Calculated values of volume per atom, density of states near the Fermi level, density and formation energy are given below for 8 crystals that contain nickel. All were obtained with PBE in VASP 6.6.1.

| crystal | volume per atom (Å³) | DOS within 0.2 eV of the Fermi level (states/eV per atom) | density (g/cm³) | formation energy (eV/atom) |
|---|---|---|---|---|
| Ni3Pd2PtSi3 (Pm) | 13.19 | 0.24 | 9.347 | -0.58 |
| NiPtSn2 (Pnnm) | 19.35 | 0.41 | 10.538 | -0.42 |
| CaNi2As2 (I4/mmm) | 16.84 | 0.52 | 6.060 | -0.67 |
| NiPdGe (P-62m) | 13.79 | 0.32 | 9.540 | -0.42 |
| Co2NiRu (R3m) | 11.78 | 1.40 | 9.781 | 0.13 |
| HfNi3 (P6_3/mmc) | 12.93 | 0.26 | 11.381 | -0.53 |
| CoNiRu (Imm2) | 11.68 | 1.34 | 10.363 | 0.12 |
| InNi4Sb (P-6m2) | 14.09 | 0.68 | 9.258 | -0.10 |

A higher formation energy mostly goes with a higher density of states near the Fermi level. One departure from this is found for NiPdGe compared with CaNi2As2. The formation energy is higher for NiPdGe (-0.42 eV/atom against -0.67 eV/atom), but the density of states near the Fermi level is lower (0.32 states/eV per atom against 0.52 states/eV per atom). The density of states near the Fermi level is highest for Co2NiRu, with 1.40 states/eV per atom, and lowest for Ni3Pd2PtSi3, with 0.24 states/eV per atom.